### Calculated formation energy and lattice parameter a for crystals with the rock-salt structure

This table collects calculated formation energy and lattice parameter a for 9 crystals with the rock-salt structure. The method throughout is SCAN+rVV10, and the program is VASP 6.6.1.

| crystal | formation energy (eV/atom) | a (Å) |
|---|---|---|
| PbS | -0.6236 | 5.94 |
| CdSe | -0.5842 | 5.67 |
| AsS | 0.1522 | 5.30 |
| FeSe | -0.0197 | 5.20 |
| SrO | -3.0904 | 5.15 |
| FeS | -0.3281 | 4.97 |
| NiSe | -0.1674 | 4.92 |
| NiS | -0.3681 | 4.69 |
| FeO | -1.3240 | 4.25 |

Among these crystals the formation energy is highest for AsS and lowest for SrO, with values of 0.1522 eV/atom and -3.0904 eV/atom. For these crystals the formation energy and the lattice parameter a appear unrelated, at least in any way that is clear from the table. Consider FeO -1.3240 eV/atom, FeS -0.3281 eV/atom, FeSe -0.0197 eV/atom. Here one element moves down its group while the rest stay the same, and the formation energy increases each time.